Calculations with MACE-MPA-0 in MACE 0.3.16 give the mean nearest-neighbour distance and surface energy shown here. The set holds 14 films with (001) faces.

```
crystal       crystal structure    film  mean nearest-neighbour distance (Å)  surface energy (J/m²)
CaSi(001)                  Cmcm   7.8 Å                                 2.72                    0.8
NiB(001)                   Cmcm   8.9 Å                                 1.95                    2.8
Fe(001)                     bcc  17.0 Å                                 2.48                    2.5
NaSbO2(001)                C2/c   6.6 Å                                 2.07                    0.4
ZrTiO4(001)                P2_1  15.4 Å                                 1.99                    2.1
SiGeO4(001)                P2/c   7.0 Å                                 1.72                    1.4
MgO(001)              rock salt  16.8 Å                                 2.12                    0.7
ZrHfO4(001)                P2_1  10.5 Å                                 2.03                    2.3
Sc2AlN3(001)               C2/m  17.7 Å                                 2.08                    2.0
Ti2Pd3(001)                Cmcm   9.1 Å                                 2.62                    1.4
TiO2(001)                  C2/m  19.0 Å                                 1.87                    0.3
ZrO2(001)                P2_1/c   5.3 Å                                 2.01                    0.9
Ir(001)                     fcc  15.3 Å                                 2.68                    2.9
NiPd(001)                  C2/m   4.3 Å                                 2.49                    1.6
```

Knowing the mean nearest-neighbour distance of a crystal here does not help predict its surface energy. NaSbO2(001) and Sc2AlN3(001) have nearly the same mean nearest-neighbour distance, 2.07 Å and 2.08 Å. Their surface energy differs clearly: 0.4 J/m² against 2.0 J/m². Of all the crystals here, CaSi(001) has the largest mean nearest-neighbour distance. Its value is 2.72 Å. The smallest mean nearest-neighbour distance is that of SiGeO4(001), 1.72 Å.